### Transverse speed of sound, elastic constant C13 and maximum zone-centre phonon frequency without LO shift of crystals that contain aluminium

We ran SevenNet-0 calculations in SevenNet 0.13.0 on 7 crystals that contain aluminium, and what you see in the table are the resulting transverse speed of sound, elastic constant C13 and maximum zone-centre phonon frequency without LO shift.

| crystal | structure | transverse speed of sound (km/s) | C13 (GPa) | max. phonon at Γ, no LO shift (cm⁻¹) |
|---|---|---|---|---|
| AlFeNi6 | P4/mmm | 2.7 | 166 | 333.80 |
| Al3As2P | I-4m2 | 3.3 | 60 | 393.05 |
| Al2CoPtRu2 | P4mm | 2.0 | 186 | 337.39 |
| LaYAl2O6 | P4/mmm | 4.3 | 125 | 784.39 |
| Ti2AlCu | P3m1 | 1.9 | 99 | 231.96 |
| ScAlO3 | R3 | 4.8 | 74 | 686.40 |
| Sc2AlInO6 | R3 | 3.9 | 111 | 628.64 |

Now compare maximum zone-centre phonon frequency without LO shift with transverse speed of sound: crystals with a higher maximum zone-centre phonon frequency without LO shift mostly have a higher transverse speed of sound too. If you compare Al2CoPtRu2 with AlFeNi6, it goes against the trend. Al2CoPtRu2 has the higher maximum zone-centre phonon frequency without LO shift (337.39 cm⁻¹ against 333.80 cm⁻¹), and still its transverse speed of sound (2.0 km/s) is lower than that of AlFeNi6 (2.7 km/s). Take the 3 crystals that contain oxygen. Their mean maximum zone-centre phonon frequency without LO shift is 699.81 cm⁻¹. For the remaining crystals it's 324.05 cm⁻¹.